We calculate the mean nearest-neighbour distance and band gap of 14 crystals that contain gallium with PBE, using the unnamed code, and collect the values in the table below.

| crystal | mean nearest-neighbour distance (Å) | band gap (eV) |
|---|---|---|
| YGa3N4 (Pm) | 1.987 | 1.164 |
| ScGa2N3 (P3m1) | 1.991 | 1.878 |
| YGa2N3 (Cmcm) | 2.031 | 0.655 |
| GaN (rock salt) | 2.134 | 0.408 |
| GaBSbAs (P3m1) | 2.336 | 0.000 |
| Al3Ga2As2P3 (Cm) | 2.403 | 1.555 |
| Ga2SbP (P3m1) | 2.470 | 0.000 |
| AlGa5As6 (P31m) | 2.482 | 0.398 |
| AlGa2InAs4 (Pm) | 2.502 | 0.000 |
| Ga3SbAs2 (Imm2) | 2.519 | 0.000 |
| GaPt3 (I4/mcm) | 2.629 | 0.000 |
| Y2Ga8Cu (P4/mmm) | 2.791 | 0.000 |
| GaHgTeSe (P4/mmm) | 2.931 | 0.000 |
| Ga2InSn3 (I-4m2) | 2.932 | 0.000 |

Ga2InSn3 has the largest mean nearest-neighbour distance in the table, 2.932 Å, and YGa3N4 has the smallest, 1.987 Å. The band gap and the mean nearest-neighbour distance largely run against each other: a larger band gap usually comes with a smaller mean nearest-neighbour distance. AlGa5As6 and GaBSbAs go against this tendency: AlGa5As6 has the larger band gap (0.398 eV against 0.000 eV), yet its mean nearest-neighbour distance is larger (2.482 Å against 2.336 Å).